Crystals that contain carbon: shear modulus, volume per atom and bulk modulus

We calculated the shear modulus, volume per atom and bulk modulus of 19 crystals that contain carbon. The method was SevenNet-l3i5, and the program was SevenNet 0.13.0. The mean atomic mass is not a calculated result. It follows directly from the chemical formula.

```
crystal             shear modulus (GPa)  volume per atom (Å³)  mean atomic mass (u)  bulk modulus (GPa)
Si3Sn4C (P3m1)                     24.9                  25.0                 71.39                  57
Cd4CCl4 (I4/mmm)                    9.8                  20.4                 67.05                  60
GeSn2C (Cm)                        21.5                  22.1                 80.52                  71
Y6AlGaC2 (Fm-3m)                   43.7                  23.3                 65.42                  81
Si4Ge3C (P-43m)                    37.2                  18.7                 42.78                  83
Si16Ge3C (P1)                      43.6                  19.8                 33.96                  85
GeCN2O (Cc)                        89.5                  10.0                 25.73                 107
SiSn3C4 (P-43m)                    78.5                  14.7                 54.03                 133
ZrHfSiC (R3m)                      80.5                  16.0                 77.45                 159
Si2SnC3 (Cmc2_1)                  110.2                  12.1                 35.15                 175
Ti3Nb3Si2C4 (P3m1)                 97.9                  12.7                 43.88                 192
Mo2GeC (P-6m2)                     66.2                  13.3                 69.14                 197
NbWC (P3m1)                        72.2                  13.7                 96.25                 211
TaWC (R3m)                         57.9                  13.5                125.60                 213
HfTi2C3 (C2/m)                    172.6                  11.0                 51.71                 237
Hf4V2C3N3 (Pm)                    131.3                  11.1                 74.49                 247
Mo6C5 (C2/m)                       69.6                  11.3                 57.80                 251
Hf5Nb3C8 (P4mm)                   169.1                  12.1                 79.20                 260
HfNb2C3 (P-3m1)                   165.7                  11.8                 66.72                 271
```

The shear modulus of HfTi2C3 is the highest in this set, at 172.6 GPa. At the other end, Cd4CCl4 has a shear modulus of 9.8 GPa. The shear modulus generally decreases with increasing volume per atom. This holds for most, though not necessarily all, of the crystals. An example against the trend is Hf5Nb3C8. Its volume per atom of 12.1 Å³ exceeds the 10.0 Å³ of GeCN2O. Its shear modulus of 169.1 GPa is nonetheless higher than that of GeCN2O, which is 89.5 GPa. The mean shear modulus is 143.8 GPa for the 5 crystals that contain hafnium. It is 58.8 GPa for all other crystals listed.